Calculated mean nearest-neighbour distance and extinction coefficient at 589 nm of crystals that contain silver

Calculations with r2SCAN in VASP 6.6.1 gave the mean nearest-neighbour distance and extinction coefficient at 589 nm listed here for 7 crystals that contain silver.

\begin{tabular}{lrrr}
\hline
crystal & structure & mean nearest-neighbour distance (Å) & extinction coefficient at 589 nm \\
\hline
AlAgS2 & Amm2 & 2.30 & 0.10 \\
Ag3Au3Sn2 & Pmm2 & 2.87 & 4.72 \\
Ca2Ag3AuSi2S8 & P2 & 2.31 & 0.05 \\
GaCd2AgO4 & Aem2 & 1.99 & 0.45 \\
TaAg3 & P4/mmm & 2.77 & 3.60 \\
Sc2CuAgS4 & I-4 & 2.38 & 0.15 \\
ScAl2Ag3O6 & C2/m & 1.98 & 0.00 \\
\hline
\end{tabular}

Ag3Au3Sn2 had the largest mean nearest-neighbour distance, 2.87 Å, and ScAl2Ag3O6 the smallest, 1.98 Å. As a tendency, crystals with a higher extinction coefficient at 589 nm also showed a larger mean nearest-neighbour distance. GaCd2AgO4 and Ca2Ag3AuSi2S8 went against this. GaCd2AgO4 had the higher extinction coefficient at 589 nm, 0.45 against 0.05, but its mean nearest-neighbour distance, 1.99 Å, was smaller than the 2.31 Å of Ca2Ag3AuSi2S8.